Calculated distance to the site's neighbours, density of states near the Fermi level and change in volume per atom for point defects in crystals that contain molybdenum

The table lists distance to the site's neighbours, density of states near the Fermi level and change in volume per atom for 19 point defects in crystals that contain molybdenum, all calculated with r2SCAN in the unnamed plane-wave code.

```
crystal      crystal structure                      defect  mean distance to neighbours (Å)  DOS within 0.4 eV of the Fermi level (states/eV per atom)  change in volume (%)
TiVMo2N4                 P-3m1                       25% O                           2.2069                                                       0.54                 1.240
TiNb2MoSi8                C222  Ga-doped, cell of 24 atoms                           2.8444                                                       0.35                 0.693
NbWMo                     P3m1  Ti-doped, cell of 27 atoms                           2.7714                                                       0.52                -0.489
Zr2Mo2SiC3              P6_3mc                      25% Al                           2.9026                                                       0.35                 0.770
Ti3Al2Mo3C4               P3m1                      25% Sn                           2.9834                                                       0.44                 1.976
WMoN2                   Pmc2_1  Sb-doped, cell of 32 atoms                           2.3697                                                       0.35                 2.664
TiMo3N4                  P-6m2  Sb-doped, cell of 32 atoms                           2.3960                                                       0.39                 2.831
W2Mo3Si3                  Ibam  Ge-doped, cell of 32 atoms                           2.5933                                                       0.55                 0.547
NbMo2CN2                  P3m1   B-doped, cell of 24 atoms                           2.2293                                                       0.25                 0.676
MoP2                    Cmc2_1  Br-doped, cell of 36 atoms                           2.4343                                                       0.20                 1.379
HfMoC2                   P-3m1  Zr-doped, cell of 36 atoms                           2.3470                                                       0.34                 0.214
NbAl10Mo                   R-3  Ga-doped, cell of 48 atoms                           2.8084                                                       0.21                 0.024
K2RuMoO6                P4/mmm  Ga-doped, cell of 40 atoms                           1.9989                                                       0.30                 0.012
TiW2MoO8                    Cm                     12.5% N                           1.9656                                                       0.16                 5.083
NbMoN2                    Pmm2  Ta-doped, cell of 32 atoms                           2.1901                                                       0.38                -0.018
CrMoCN                   P-6m2   B-doped, cell of 32 atoms                           2.1416                                                       0.40                 0.604
MoSi2                   I4/mmm  Mn-doped, cell of 27 atoms                           2.5640                                                       0.14                -1.250
MoSi5C6                     Cm   P-doped, cell of 36 atoms                           2.2798                                                       0.13                 2.737
W2MoN3                    P3m1  Sb-doped, cell of 48 atoms                           2.4240                                                       0.55                 1.800
```

In this set, density of states near the Fermi level and distance to the site's neighbours appeared unrelated. In distance to the site's neighbours, the table spanned 1.9656 Å (TiW2MoO8 with 12.5% N) to 2.9834 Å (Ti3Al2Mo3C4 with 25% Sn).